This table gives band gap and effective electron mass for 10 crystals that contain silicon. The values are not measured. They were calculated with PBEsol, using SIESTA 5.4.2. The crystal structures were relaxed beforehand with a different method, PBE. The column with the mean atomic mass was not calculated. It is obtained from the formula of each crystal.

| crystal | structure | band gap (eV) | electron mass (mₑ) | mean atomic mass (u) |
|---|---|---|---|---|
| MgHfSi2O7 | C2 | 4.72 | 0.629 | 33.7 |
| Si4Ge3CO16 | C2 | 4.20 | 0.680 | 24.9 |
| ScGaSi2O7 | C2 | 3.89 | 0.595 | 25.7 |
| Cs2NaLiSiO4 | P1 | 3.16 | 0.425 | 43.1 |
| Al2Ga2SiO8 | C2/m | 3.05 | 0.360 | 26.9 |
| SnSiO4 | P2 | 2.48 | 0.541 | 35.1 |
| Mg2SiSnN4 | C2 | 2.15 | 0.246 | 31.4 |
| Hf2Si3C5 | P3m1 | 0.96 | 0.591 | 50.1 |
| Ti3Pt3SiGe2 | P3m1 | 0.85 | 0.544 | 100.2 |
| Ti4NiPt3Si4 | P-43m | 0.85 | 1.347 | 79.0 |

The mean band gap is 3.58 eV for the 6 crystals that contain oxygen and 1.20 eV for the crystals that do not. The table shows a tendency for the band gap to decrease as the mean atomic mass increases. Some crystals do not fit this tendency. Cs2NaLiSiO4 and Mg2SiSnN4 do not follow this tendency. Cs2NaLiSiO4 has the higher mean atomic mass (43.1 u against 31.4 u), but its band gap is larger (3.16 eV against 2.15 eV). PBEsol usually gives band gaps that are smaller than measured ones.